The formation energy, mean nearest-neighbour distance and band gap of 8 crystals that contain oxygen fill the table below. None of these numbers is measured. GPAW computes them all with r2SCAN.

```
crystal,formation energy (eV/atom),mean nearest-neighbour distance (Å),band gap (eV)
Sr2MgWO6 (P4/mcc),-2.910,2.06,1.96
Sc2TaNbN4O2 (Amm2),-2.073,1.94,1.70
CaCuO2 (P4/mmm),-1.961,2.07,0.00
ZrO2 (fluorite),-3.709,2.20,3.91
VWO4 (I-4m2),-2.234,1.94,0.00
NaLaHf2O6 (P4/mmm),-3.486,2.20,4.12
VWO5 (I4mm),-2.216,1.82,0.00
TiSi2O6 (C2),-3.004,1.65,4.82
```

Sort the crystals by formation energy, and their band gaps mostly run the other way. With a formation energy of -2.073 eV/atom, Sc2TaNbN4O2 outranks VWO4 at -2.234 eV/atom. Its band gap, however, comes out larger: 1.70 eV for Sc2TaNbN4O2 against 0.00 eV for VWO4. The 3 crystals that contain tungsten have a mean band gap of 0.65 eV, while the others average 2.91 eV.